## Calculated Young's modulus and elastic constant C12 for crystals that contain palladium

Calculated with PBEsol in VASP: Young's modulus and elastic constant C12 of 9 crystals that contain palladium.

| crystal | structure | Young's modulus (GPa) | C12 (GPa) |
|---|---|---|---|
| FePdPt2 | P4/mmm | 235 | 211 |
| LiPd7 | Fm-3m | 159 | 153 |
| SrPdO2 | P4/mmm | 157 | 139 |
| CdPd | P4/mmm | 124 | 94 |
| Ti3Pd5 | P4/mmm | 124 | 197 |
| NiPdSiGe | P4mm | 120 | 161 |
| AgPd2Sn | P4/mmm | 111 | 108 |
| LiPdSn2 | Heusler | 40 | 74 |
| AuPdSn4 | P4/mmm | 27 | 86 |

- Crystals with a higher Young's modulus mostly have a higher elastic constant C12 as well.
- The tendency does not always hold. For LiPd7, the Young's modulus is higher than for Ti3Pd5 (159 GPa against 124 GPa), and still its elastic constant C12 is lower (153 GPa against 197 GPa).
- The same break shows for SrPdO2 against NiPdSiGe. With the higher Young's modulus, 157 GPa against 120 GPa, SrPdO2 still has an elastic constant C12 that is lower, 139 GPa against 161 GPa.
- Of all entries, FePdPt2 shows the highest elastic constant C12 (211 GPa) and LiPdSn2 the lowest (74 GPa).
- Split the table into the 3 crystals that contain tin and the rest. The mean elastic constant C12 is 89 GPa in the first group and 159 GPa in the second.